## Calculated maximum zone-centre phonon frequency without LO shift and lattice parameter a for crystals of space group R-3m

7 crystals of space group R-3m. Columns: maximum zone-centre phonon frequency without LO shift and lattice parameter a. Values calculated with optB88-vdW, run in VASP.

```
crystal,"max. phonon at Γ, no LO shift (cm⁻¹)",a (Å)
GaAgO2,639,3.02
ScInN2,572,3.28
LaAgO2,562,3.82
NaLuS2,284,3.89
Sb2Se3,199,4.09
NaLuSe2,185,4.06
Bi2Se3,175,4.19
```

In most rows a larger lattice parameter a goes with a lower maximum zone-centre phonon frequency without LO shift. Counterexample: lattice parameter a of Sb2Se3 is larger than that of NaLuSe2 (4.09 Å, 4.06 Å), yet the maximum zone-centre phonon frequency without LO shift of Sb2Se3 is higher (199 cm⁻¹, 185 cm⁻¹). Crystals that contain selenium: 3, mean maximum zone-centre phonon frequency without LO shift 186 cm⁻¹. All others: mean 514 cm⁻¹.